# Table of Fermi velocity and maximum atomic spin moment for crystals that contain cobalt

The Fermi velocity and maximum atomic spin moment in this table belong to 7 crystals that contain cobalt and result from calculations with revPBE in FLEUR. You start from structures that were already relaxed with PBEsol.

| crystal | structure | mean Fermi velocity (×10⁵ m/s) | max. spin moment of an atom (μB) |
|---|---|---|---|
| In2CoCu | P-6m2 | 3.526 | 0.9 |
| Co2RhIr | P3m1 | 3.518 | 1.8 |
| CoPd | P4/mmm | 3.245 | 1.9 |
| FeCoNi2 | Pmmm | 3.087 | 2.7 |
| FeCoPdIr | Pmmm | 3.122 | 2.8 |
| FeCoPt2 | Pmmm | 3.232 | 3.0 |
| FeCoPd2 | Pmmm | 2.916 | 3.0 |

A similar Fermi velocity does not guarantee a similar maximum atomic spin moment: In2CoCu and Co2RhIr have 3.526 ×10⁵ m/s and 3.518 ×10⁵ m/s, but 0.9 μB and 1.8 μB. The Fermi velocity and the maximum atomic spin moment mostly move in opposite directions: where the Fermi velocity is higher, the maximum atomic spin moment is usually smaller. Compare FeCoPt2 and FeCoNi2: the Fermi velocity is 3.232 ×10⁵ m/s for FeCoPt2 and 3.087 ×10⁵ m/s for FeCoNi2, while the maximum atomic spin moment is 3.0 μB and 2.7 μB. So FeCoPt2 has the higher Fermi velocity but a larger maximum atomic spin moment. The mean maximum atomic spin moment is 2.9 μB for the 4 crystals that contain iron and 1.5 μB for the rest.